### Crystals that contain sulfur: effective electron mass, formation energy and band gap

For 11 crystals that contain sulfur, the effective electron mass, formation energy and band gap were calculated with r2SCAN using GPAW 26.7.0 and are given below.

```
crystal      structure  electron mass (mₑ)  formation energy (eV/atom)  band gap (eV)
Mg2Ge2SeC2S       Fmm2               0.363                     -0.0907          0.776
Bi4SeS3I4           Pm               0.389                     -0.5762          2.028
Pb4TeSe2S       I4/mmm               0.147                     -0.6026          0.420
Cd6TeSeS4         P3m1               0.120                     -0.7401          0.296
CaCo2S4         spinel               0.617                     -0.8341          1.257
AlGaIn2S6           P1               0.293                     -0.8925          1.970
Al2GaInS6           R3               0.193                     -0.9544          2.167
MgZn7Se2S6        P3m1               0.187                     -1.0390          2.163
Al2TeS2         I4_1md               0.513                     -1.0515          3.120
Mg2CdHgSeS3       Amm2               0.197                     -1.0630          1.622
Mg3CdSeS3          R3m               0.247                     -1.4100          2.942
```

Among the crystals listed, Al2TeS2 has the largest band gap, at 3.120 eV, and Cd6TeSeS4 the smallest, at 0.296 eV. In most cases, the formation energy is lower where the band gap is larger. The tendency is not followed by Bi4SeS3I4 and CaCo2S4. Although the band gap of Bi4SeS3I4 is larger (2.028 eV against 1.257 eV), its formation energy is higher than that of CaCo2S4 (-0.5762 eV/atom against -0.8341 eV/atom). The mean band gap is 2.419 eV among the 3 crystals that contain aluminium and 1.438 eV among the others.